Calculations with r2SCAN in VASP 6.6.1 yield the maximum atomic spin moment and density of states near the Fermi level of the 16 point defects in crystals that contain cobalt in the table.

| crystal | crystal structure | defect | max. spin moment of an atom (μB) | DOS within 0.4 eV of the Fermi level (states/eV per atom) |
|---|---|---|---|---|
| Co3W | P6_3/mmc | Ti-doped, cell of 24 atoms | 0.685 | 0.59 |
| Y2CoRu3 | R-3m | 25% Hf | 1.563 | 0.85 |
| TiCo2Sn | Heusler | Al-doped, cell of 32 atoms | 1.198 | 0.28 |
| TiCo2 | cubic Laves | Co vacancy, cell of 23 atoms | 1.441 | 1.11 |
| TaNb2Co3 | P4/mmm | W-doped, cell of 24 atoms | 1.705 | 0.50 |
| Fe3Co5Pd2 | P3m1 | 16.7% Al | 2.992 | 0.91 |
| CoMo15 | Pm-3m | Mo vacancy (site 1 of 4), cell of 31 atoms | 1.824 | 0.72 |
| AlFeCo2 | Heusler | Ga-doped, cell of 32 atoms | 2.906 | 0.39 |
| TaCo4Ir | F-43m | Co vacancy, cell of 23 atoms | 1.827 | 0.97 |
| HfCo2 | cubic Laves | Ni-doped, cell of 24 atoms | 1.322 | 0.80 |
| Co2B | I4/mcm | 25% P | 1.280 | 0.77 |
| Ba2CoWO6 | Fm-3m | Sb-doped, cell of 40 atoms | 2.492 | 0.23 |
| Fe6CoNi2Pd | P4mm | 16.7% Ga | 3.124 | 0.65 |
| MnGaCo2 | Heusler | Cr-doped, cell of 32 atoms | 3.072 | 0.81 |
| TiCoF6 | Fm-3m | F vacancy, cell of 31 atoms | 2.705 | 0.35 |
| CoPtO2 | R-3m | Au-doped, cell of 28 atoms | 0.766 | 0.24 |

- Across these crystals, the density of states near the Fermi level gives no clear indication of the maximum atomic spin moment.
- Among the crystals, 3 contain iron. Their mean maximum atomic spin moment is 3.007 μB, that of the others 1.683 μB.
- The maximum atomic spin moment ranges from 0.685 μB for Ti-doped Co3W to 3.124 μB for Fe6CoNi2Pd with 16.7% Ga.
- Ni-doped HfCo2 and Cr-doped MnGaCo2 have nearly the same density of states near the Fermi level, 0.80 states/eV per atom and 0.81 states/eV per atom, but clearly different values of maximum atomic spin moment, 1.322 μB and 3.072 μB.